For 12 point defects in crystals that contain carbon we calculated the change in volume per atom and distance to the site's neighbours with PET-MAD-S 1.6, using UPET 0.3.1, and the results are collected in the table below.

```
crystal	crystal structure	defect	change in volume (%)	mean distance to neighbours (Å)
Ta2C	CdI2 type	W-doped, cell of 27 atoms	-0.7	2.16
HfTaC2	P4/mmm	25% N	-1.0	2.26
SiC	R3m	4.76% N	-0.5	1.90
Ta3NbSi4C8	P3m1	25% Sb	9.6	2.45
WSi3C4	P3m1	5.56% Al	0.7	1.98
HfTi2C3	P-3m1	25% W	-0.3	2.19
SiPbC2	R3m	25% Bi, −1% biaxial strain in the (0001) plane	1.3	2.25
C	diamond	Si-doped, cell of 54 atoms	3.2	1.72
TaSiC2	P3m1	16.7% Al	1.4	2.00
Hf3TiC2N2	P4mm	F-doped, cell of 32 atoms	1.0	2.45
Si8Ge7C	Amm2	14.3% Sb	3.2	2.55
Zr2CN	P4/mmm	8.33% Hf	-0.4	2.33
```

Sorting the crystals by distance to the site's neighbours gives no clear ordering of the change in volume per atom. At one end of the range sits Si8Ge7C with 14.3% Sb, whose distance to the site's neighbours is 2.55 Å, and at the other end sits Si-doped C, with 1.72 Å.